## Electron affinity, band gap and ionisation energy: results for films that contain selenium

This table covers 7 films that contain selenium. Listed are electron affinity, band gap and ionisation energy, calculated at the PBE+D3(BJ) level with GPAW. Geometries come from an earlier relaxation with r2SCAN.

\begin{tabular}{lrrrrr}
\hline
crystal & crystal structure & film & electron affinity (eV) & band gap (eV) & ionisation energy (eV) \\
\hline
TlCuSe2(110) & I-42d & 8.3 Å & 4.69 & 0.200 & 4.895 \\
CdSe(10-10) & wurtzite & 11.4 Å & 4.49 & 1.223 & 5.714 \\
Zn2CdSeS2(11-20) & P3m1 & 5.9 Å & 3.86 & 2.007 & 5.864 \\
MgSe(110) & zinc blende & 8.4 Å & 3.49 & 2.768 & 6.260 \\
MgCdSe2(11-20) & R3m & 4.3 Å & 3.44 & 2.668 & 6.109 \\
Na4SeS(101) & P4/mmm & 7.7 Å & 1.75 & 2.240 & 3.987 \\
BeSe(110) & zinc blende & 20.1 Å & 1.66 & 4.186 & 5.846 \\
\hline
\end{tabular}

Values of band gap range from 0.200 eV for TlCuSe2(110) to 4.186 eV for BeSe(110). The table shows a tendency for band gap to be smaller where electron affinity is larger. The tendency does not hold for MgSe(110) and Na4SeS(101). With electron affinity values of 3.49 eV and 1.75 eV, the band gap of MgSe(110) is larger: 2.768 eV against 2.240 eV.